## Density, formation energy and mean nearest-neighbour distance for a set of crystals that contain silicon

The following table presents calculated values of the density, formation energy and mean nearest-neighbour distance for 10 crystals that contain silicon. The calculations were performed in UPET with PET-OMat-S.

```
crystal,structure,density (g/cm³),formation energy (eV/atom),mean nearest-neighbour distance (Å)
Ti5Ta3Si8,Pmm2,6.821,-0.4183,2.60
HfTaSi4,F222,8.466,-0.4592,2.59
PdPtSiGe,Pmn2_1,10.442,-0.5302,2.49
HfSi2Ge3,P3m1,5.206,0.2241,2.46
Ni3PdSi8,Cmmm,4.992,-0.2980,2.37
SiGe2SnS5,Cm,3.701,-0.2672,2.35
Co7IrSi4,Pmm2,8.809,-0.3817,2.33
ZrSi3Ge3C,Pmm2,4.195,0.0906,2.20
HfSi7C8,P3m1,4.379,-0.1714,1.91
Si5Ge2C5,Cm,2.965,0.5367,1.85
```

In most cases, a higher density is accompanied by a lower formation energy. HfSi2Ge3 departs from this tendency: its density is higher than that of SiGe2SnS5 (5.206 g/cm³ against 3.701 g/cm³), yet its formation energy is higher (0.2241 eV/atom against -0.2672 eV/atom). The mean formation energy is 0.1520 eV/atom for the 3 crystals that contain carbon and -0.3044 eV/atom for those that do not.